## Minimum optical phonon frequency, bulk modulus and density in crystals of space group Pmm2 that contain antimony

Using PET-OMat-S as implemented in UPET, the minimum optical phonon frequency, bulk modulus and density were computed for 11 crystals of space group Pmm2 that contain antimony. The table summarizes these values.

| crystal | min. optical phonon at Γ (cm⁻¹) | bulk modulus (GPa) | density (g/cm³) |
|---|---|---|---|
| GaIn3Sb3As | 35.1 | 40.7 | 5.36 |
| In4Sb2PN | 32.2 | 51.9 | 5.59 |
| AlNi2Sb | 98.1 | 118.3 | 7.43 |
| AlBSbP | 123.5 | 79.4 | 4.08 |
| Zr3Ta3Sb2 | 63.0 | 126.0 | 10.78 |
| Ta3V3Sb2 | 86.1 | 161.1 | 11.40 |
| GaInSbN | 58.5 | 60.5 | 6.02 |
| In4Sb2AsP | 33.9 | 43.0 | 5.23 |
| In2Ni3Cu3Sb2 | 30.8 | 100.5 | 8.39 |
| In2Au2SbAs2P | 27.5 | 48.8 | 7.03 |
| In4SbAsP2 | 44.5 | 48.2 | 5.03 |

A higher density usually goes together with a higher bulk modulus in this table. Not every pair follows this rule. With 5.36 g/cm³ against 4.08 g/cm³, GaIn3Sb3As has a higher density than AlBSbP, but its bulk modulus is lower: 40.7 GPa compared with 79.4 GPa.